The work function and density of states near the Fermi level given below for 13 films that contain carbon were obtained from LDA calculations performed with SIESTA 5.4.2. The structures employed here were taken from earlier relaxations performed with PBE.

```
crystal         crystal structure   film  work function (eV)  DOS within 0.2 eV of the Fermi level (states/eV per atom)
Hf4CN(010)                   Cmmm  3.8 Å               3.385                                                        0.9
TaNbC(11-20)                 P3m1  4.7 Å               3.431                                                        0.8
Nb2CO(11-20)                P-6m2  9.0 Å               3.955                                                        0.6
RbC8(10-10)                P6/mmm  8.6 Å               2.831                                                        0.6
Ta2NbCN2(010)                Amm2  9.2 Å               4.501                                                        0.5
Zr2HfCN2(010)                Imm2  4.6 Å               2.579                                                        0.4
Si3Ge2C(100)                 Imm2  5.5 Å               5.046                                                        0.4
TiTaNbC3(110)                I4mm  4.4 Å               3.664                                                        0.4
Hf2TiCN2(010)                Imm2  4.5 Å               2.660                                                        0.4
Ti6CN5(001)                  Cmmm  6.4 Å               3.213                                                        0.4
Zr3NbC4(11-20)               R-3m  6.6 Å               3.218                                                        0.4
Ti4CN3(110)                P4/mmm  6.4 Å               3.440                                                        0.3
HfTiCN(110)                P4/mmm  6.8 Å               3.348                                                        0.3
```

The density of states near the Fermi level and the work function do not appear to be correlated in any obvious way for these crystals. The mean work function is 2.993 eV for the 4 crystals that contain hafnium and 3.700 eV for those that do not. Si3Ge2C(100) shows the largest work function of all entries, 5.046 eV. At the other end of the range lies Zr2HfCN2(010), with 2.579 eV.